# Computed change in volume per atom and density of states near the Fermi level for a set of point defects in crystals that contain ruthenium

Listed below are 16 point defects in crystals that contain ruthenium with their change in volume per atom and density of states near the Fermi level, calculated in VASP at the PBE level.

| crystal | crystal structure | defect | change in volume (%) | DOS within 0.4 eV of the Fermi level (states/eV per atom) |
|---|---|---|---|---|
| Sr2RuSnO6 | I4/m | 16.7% N | 0.6 | 0.27 |
| NiRuSi4 | Cmmm | Pt-doped, +3% biaxial strain in the (110) plane, cell of 24 atoms | 0.7 | 0.28 |
| Al4CuRu | R-3m | 25% Zn | 1.2 | 0.40 |
| IrRuSi4 | P4/mmm | Au-doped, cell of 24 atoms | 2.2 | 0.43 |
| Ir3RuO8 | Cmmm | Nb-doped, cell of 24 atoms | 1.5 | 0.46 |
| SrRu2PbO6 | Imm2 | 4.17% N | -0.1 | 0.50 |
| RhRuO4 | P2_1/c | 12.5% As | 14.7 | 0.53 |
| IrRu3O8 | R-3 | Cl-doped, cell of 24 atoms | 4.2 | 0.55 |
| SrRuO3 | Imma | 8.33% Cl | 5.9 | 0.56 |
| RuWN | P4/nmm | 25% C | 1.0 | 0.66 |
| SrNbRu2Si2 | P4mm | Ti-doped, cell of 24 atoms | -0.3 | 0.71 |
| TaNbRu2 | P4/mmm | Zr-doped, cell of 32 atoms | 0.4 | 0.86 |
| IrRu4 | P-3m1 | 12.5% Mn | -1.9 | 0.93 |
| RhRu4 | P6_3/mmc | 16.7% Pt | 0.3 | 0.98 |
| TaRu3 | Cu3Au type | Au-doped, cell of 32 atoms | 0.6 | 1.06 |
| CoNiRu | P3m1 | 25% Au | 3.3 | 1.39 |

Of all entries, RhRuO4 with 12.5% As has the largest change in volume per atom (14.7 %) and IrRu4 with 12.5% Mn the smallest change in volume per atom (-1.9 %). In this set, the change in volume per atom does not follow the density of states near the Fermi level in any clear way. Averaged over the 6 crystals that contain oxygen, the change in volume per atom is 4.5 %. For the remaining crystals it is 0.8 %.